## Calculated volume per atom, Young's modulus and Poisson's ratio of crystals that contain aluminium

This table collects PET-OMAD-S results for the volume per atom, Young's modulus and Poisson's ratio of 13 crystals that contain aluminium. I performed the calculations with UPET. Note on the mass column: these values follow from the formulas and were not computed.

```
crystal     structure  volume per atom (Å³)  Young's modulus (GPa)  Poisson's ratio  mean atomic mass (u)
Al3GaAu2        Pn-3m                 18.17                  78.32            0.366                 90.77
Al6Cu3Ir         P3m1                 14.84                 163.66            0.266                 54.48
Al4NiRh3        Im-3m                 12.83                 196.19            0.321                 59.42
YAlN2            R-3m                 11.24                 244.69            0.296                 35.98
Y2Sc2AlN5        C2/m                 11.96                 295.92            0.220                 36.47
AlB4SbAs4          Cm                 16.07                 178.13            0.224                 49.17
AlAg             Pmmn                 16.09                 118.25            0.300                 67.43
La3YAl8         P-4m2                 21.10                  93.83            0.262                 60.12
Al4P3N          Pm-3m                 14.25                 164.02            0.300                 26.86
Li2AlRh         F-43m                 13.05                 100.54            0.302                 35.94
Al3P2N           P3m1                 16.82                 114.77            0.307                 26.15
AlGa2InAs4      P-4m2                 24.10                  81.09            0.281                 72.62
AlGaIn2Sb4         Cm                 31.67                  61.26            0.274                101.67
```

At the upper end of the Young's modulus values lies Y2Sc2AlN5 with 295.92 GPa. At the lower end lies AlGaIn2Sb4 with 61.26 GPa. In general, the Young's modulus is lower where the volume per atom is larger, although the trend is not strict. An exception: AlB4SbAs4 has a larger volume per atom than Li2AlRh (16.07 Å³ against 13.05 Å³), yet its Young's modulus of 178.13 GPa is higher than the 100.54 GPa of Li2AlRh. The 3 crystals that contain gallium have a mean Young's modulus of 73.56 GPa, against 167.00 GPa for the rest. Al4NiRh3 and Li2AlRh have nearly the same volume per atom (12.83 Å³ and 13.05 Å³) but clearly different Young's moduli (196.19 GPa and 100.54 GPa).